A look at volume per atom, density and band gap in crystals that contain bromine

None of the numbers below were measured. The volume per atom, density and band gap of these 12 crystals that contain bromine were calculated with r2SCAN in VASP. The mean atomic mass is simply worked out from the formula, not calculated like the other properties.

```
crystal          structure  volume per atom (Å³)  density (g/cm³)  band gap (eV)  mean atomic mass (u)
HBr                 Cmc2_1                 23.99              2.8            5.3                  40.5
RbBr                P4/mmm                 35.52              3.9            4.8                  82.7
RbBr              P6_3/mmc                 51.61              2.7            4.7                  82.7
NaSrBr3   cubic perovskite                 41.66              2.8            3.7                  70.1
NaMgBr3   cubic perovskite                 29.25              3.3            3.6                  57.4
SrTlBr3   cubic perovskite                 41.15              4.3            3.6                 106.3
CsPbI2Br            P4/mmm                 48.00              4.7            1.8                 134.8
HBr                 I4/mmm                 24.10              2.8            1.7                  40.5
RbAgBr2             P4/mmm                 32.44              4.5            1.7                  88.3
Ag2BrCl               R-3m                 22.75              6.0            1.3                  82.8
CsSnBr3   cubic perovskite                 39.90              4.1            0.7                  98.3
NbBr3               P4/mmm                 35.64              3.9            0.0                  83.2
```

Of all the crystals here, Ag2BrCl has the highest density (6.0 g/cm³) and RbBr (P6_3/mmc) the lowest (2.7 g/cm³). Look down the table and a trend appears: crystals whose density is higher usually have a mean atomic mass that is higher. Not every crystal fits. Ag2BrCl has a density of 6.0 g/cm³ and SrTlBr3 one of 4.3 g/cm³, so the density of Ag2BrCl is higher. Yet the mean atomic mass of Ag2BrCl is lower: 82.8 u against 106.3 u. Why is SrTlBr3 less dense than Ag2BrCl when its atoms are heavier? The larger volume per atom, 41.15 Å³ against 22.75 Å³, explains it. Density is simply mean atomic mass divided by volume per atom, and here the volume wins.